The minimum direct gaps reported here for 11 crystals that contain aluminium are calculated values. I obtained them with PBEsol+D3, as implemented in SIESTA 5.4.2, and list them in the table. The structures used here had been relaxed with r2SCAN in advance. The mean atomic mass column requires no calculation, as it is determined by the formula of each crystal.

| crystal | structure | minimum direct gap (eV) | mean atomic mass (u) |
|---|---|---|---|
| Al2SiO5 | P-1 | 5.7 | 20 |
| Al2CdS4 | I-4 | 2.9 | 42 |
| Al2PN | Cm | 2.4 | 25 |
| Al2Ga3InN6 | R3 | 2.1 | 38 |
| AlB4P4N | R3m | 2.0 | 21 |
| Al2InN3 | Cmc2_1 | 1.6 | 35 |
| GaAlP2 | P3m1 | 1.5 | 40 |
| AlGa2In3P6 | Pm | 1.2 | 58 |
| AlGa3As3P | Cm | 1.0 | 61 |
| AlGaAg2Te4 | I-4 | 0.8 | 103 |
| Al2In3As5 | I-4m2 | 0.4 | 77 |

The calculated minimum direct gap is smallest for Al2In3As5, with 0.4 eV, and largest for Al2SiO5, with 5.7 eV. As a rule, though not without exception, a crystal with a higher mean atomic mass has a smaller minimum direct gap here. I find a departure from this tendency in Al2CdS4 and AlB4P4N. The mean atomic mass is 42 u for Al2CdS4 and 21 u for AlB4P4N, so it is higher for Al2CdS4, yet the minimum direct gap of Al2CdS4, 2.9 eV, is larger than the 2.0 eV of AlB4P4N.